### Degree of spin polarisation near the Fermi level and density for a set of crystals of three elements

This table holds 9 crystals of three elements. For each one it gives the degree of spin polarisation near the Fermi level and density, as calculated with PBEsol in VASP.

| crystal | structure | degree of spin polarisation (%) | density (g/cm³) |
|---|---|---|---|
| Fe2Co5Pt3 | P3m1 | 56.16 | 13.373 |
| HoPtBi | half-Heusler | 88.15 | 12.818 |
| TiTaCo2 | P4/mmm | 3.04 | 10.809 |
| Co2NiRh | Cmmm | 46.31 | 10.233 |
| CoNiCu | P3m1 | 67.26 | 9.389 |
| ZrV3N4 | Cmmm | 16.55 | 6.670 |
| CrCuSe2 | R3m | 84.12 | 6.173 |
| LaCeH6 | R-3m | 98.31 | 5.916 |
| LaGdSi4 | I-4m2 | 10.38 | 5.658 |

Of all crystals here, Fe2Co5Pt3 has the highest density. Its value is 13.373 g/cm³. The lowest density belongs to LaGdSi4, with 5.658 g/cm³. Knowing the density of a crystal here does not tell us much about its degree of spin polarisation near the Fermi level. The density averages 10.951 g/cm³ over the 4 crystals that contain cobalt. Over the other crystals it averages 7.447 g/cm³.